For 16 crystals of three elements, the minimum direct gaps were calculated with PBE using GPAW. The results are given below. The crystal structures had been relaxed beforehand with PBEsol. The column of mean atomic mass follows from composition alone.

| crystal | structure | minimum direct gap (eV) | mean atomic mass (u) |
|---|---|---|---|
| LiScO2 | P4_12_12 | 4.389 | 20.97 |
| Li4GeO4 | P-1 | 4.286 | 18.27 |
| LiAsO3 | R-3 | 3.916 | 25.97 |
| Al5GaN6 | P3m1 | 3.557 | 24.06 |
| LiInO2 | I4_1/amd | 2.645 | 38.44 |
| YNbO4 | Cmmm | 2.499 | 40.97 |
| Hf3Si3N8 | C2 | 1.724 | 52.27 |
| AlIn2P3 | I-4m2 | 1.405 | 58.26 |
| Al4Sb3P | P-43m | 0.987 | 63.02 |
| ScIn3N4 | Cm | 0.821 | 55.68 |
| LiAgTe | half-Heusler | 0.799 | 80.80 |
| Ba4As2O | I4/mmm | 0.611 | 102.17 |
| Ge2TeS | R3m | 0.388 | 76.23 |
| In3AsP2 | Cc | 0.355 | 80.22 |
| MgCd3O4 | Pm | 0.343 | 53.19 |
| Pb3Se2S | P-3m1 | 0.310 | 135.27 |

LiScO2 shows the largest minimum direct gap, 4.389 eV, while Pb3Se2S shows the smallest minimum direct gap, 0.310 eV. As a rule, though with exceptions, the crystals with a higher mean atomic mass have a smaller minimum direct gap. LiAgTe and MgCd3O4 run against this tendency: LiAgTe has the higher mean atomic mass (80.80 u against 53.19 u), yet its minimum direct gap is larger (0.799 eV against 0.343 eV). Averaged over the 5 crystals that contain lithium, the minimum direct gap is 3.207 eV, against 1.182 eV for the rest.